On the formation energy, mean nearest-neighbour distance and density of crystals of the Cu3Au type

Calculations with SevenNet-0 in SevenNet 0.13.0 provide the formation energy, mean nearest-neighbour distance and density of the 7 crystals of the Cu3Au type gathered in the table below. The mean atomic mass in the table is not a result of the calculations but follows directly from the chemical formula.

| crystal | formation energy (eV/atom) | mean nearest-neighbour distance (Å) | mean atomic mass (u) | density (g/cm³) |
|---|---|---|---|---|
| Al3In | 0.1620 | 3.02 | 49 | 4.18 |
| LuAl3 | -0.4172 | 2.97 | 64 | 5.71 |
| CaSn3 | -0.4005 | 3.38 | 99 | 6.01 |
| ZrRh3 | -0.6934 | 2.81 | 100 | 10.55 |
| MgAu3 | -0.4042 | 2.93 | 154 | 14.32 |
| AuPt3 | 0.0579 | 2.84 | 196 | 19.97 |
| Au3Pt | 0.0191 | 2.91 | 196 | 18.75 |

Among these crystals the mean nearest-neighbour distance is largest for CaSn3, at 3.38 Å, and smallest for ZrRh3, at 2.81 Å. The mean nearest-neighbour distance broadly moves against the density, so that crystals whose density is higher tend to have a mean nearest-neighbour distance that is smaller. The tendency does not hold everywhere. Compared with ZrRh3, Au3Pt has the higher density (18.75 g/cm³ against 10.55 g/cm³) but a mean nearest-neighbour distance that is larger, 2.91 Å against 2.81 Å.